Calculations with r2SCAN+D4, run in the unnamed plane-wave code, provide the distance to the site's neighbours and change in volume per atom of the 15 point defects in crystals that contain copper listed below.

```
crystal       crystal structure                      defect  mean distance to neighbours (Å)  change in volume (%)
Sr2ZnCu2S2O2             I4/mmm                      25% Cl                             2.90                   4.7
CuPN2                     I-42d  Ga-doped, cell of 32 atoms                             1.88                   2.4
AlGaCu2S4                 I-42m  Cl-doped, cell of 32 atoms                             2.56                   2.0
BaCu2O2                I4_1/amd  Ag-doped, cell of 30 atoms                             2.08                   1.0
MgCu2O3                    Pmmn                     8.33% C                             2.02                   1.0
GaCuS2                   Pmn2_1  As-doped, cell of 32 atoms                             2.37                   0.9
CaCu2S2                   P-3m1  Se-doped, cell of 45 atoms                             2.48                   0.8
ZnCu2SiSe4               Pmn2_1                    12.5% Cd                             2.63                   0.8
CuBS2                     I-42d                    6.25% Zn                             2.30                   0.3
In4CuAg                    I422                    12.5% Mg                             2.88                   0.3
Al2Cu                      Cmcm  Ga-doped, cell of 36 atoms                             2.73                   0.0
BaCu3O4                    Cmmm                    8.33% Li                             1.99                  -0.4
BaCuN                      C2/c   O-doped, cell of 36 atoms                             1.87                  -0.5
CdCuAgSiTe4                 I-4  Au-doped, cell of 40 atoms                             2.74                  -0.9
Al2CuAgTe4                  I-4   P-doped, cell of 32 atoms                             2.33                  -2.3
```

The extremes of the distance to the site's neighbours in this set are Sr2ZnCu2S2O2 with 25% Cl, at 2.90 Å, and O-doped BaCuN, at 1.87 Å, the former being the largest and the latter the smallest. The values of the change in volume per atom and the distance to the site's neighbours vary independently of each other in this table, as far as can be seen. Averaged over the 3 crystals that contain barium, the distance to the site's neighbours is 1.98 Å. For the remaining crystals the average is 2.48 Å.